Here you find 14 films that contain tin with their work function and mean nearest-neighbour distance, each calculated with PBEsol in the unnamed code.

| crystal | crystal structure | film | work function (eV) | mean nearest-neighbour distance (Å) |
|---|---|---|---|---|
| Si2Ge2SnPbN8(100) | – | 14 Å, Pb at the surface | 5.310 | 1.8157 |
| Fe3Sn(0001) | – | 8 Å, Sn at the surface | 4.638 | 2.4977 |
| Ni3Sn2(100) | Pnma | 10.6 Å | 4.593 | 2.5061 |
| Mn3Sn(0001) | – | 8 Å, Mn at the surface | 4.517 | 2.5143 |
| MnCoSn(11-20) | P6_3/mmc | 6.4 Å | 4.579 | 2.5367 |
| Cu3AuSn4(010) | C2/m | 6.3 Å | 4.437 | 2.5877 |
| SiGe4Sn3(100) | – | 11 Å, Si at the surface | 4.251 | 2.6525 |
| Pd3Sn(311) | Cu3Au type | 7.2 Å | 4.654 | 2.6620 |
| Pt2Sn3(0001) | P6_3/mmc | 19.5 Å | 4.000 | 2.7191 |
| NbSn2(010) | Fddd | 9.8 Å | 3.987 | 2.7971 |
| InAgSn(010) | Amm2 | 5.2 Å | 4.139 | 2.9154 |
| AlSn2Bi3(001) | – | 10 Å, Al at the surface | 4.189 | 2.9168 |
| InSnBi(100) | I4mm | 3.6 Å | 4.006 | 3.0951 |
| InSn(010) | C2/m | 8.4 Å | 4.029 | 3.2050 |

You can see a tendency for the mean nearest-neighbour distance to be smaller where the work function is larger. Compare Pd3Sn(311) and Mn3Sn(0001): the work function is 4.654 eV for Pd3Sn(311) and 4.517 eV for Mn3Sn(0001), while the mean nearest-neighbour distance is 2.6620 Å and 2.5143 Å. So Pd3Sn(311) has the larger work function but a larger mean nearest-neighbour distance.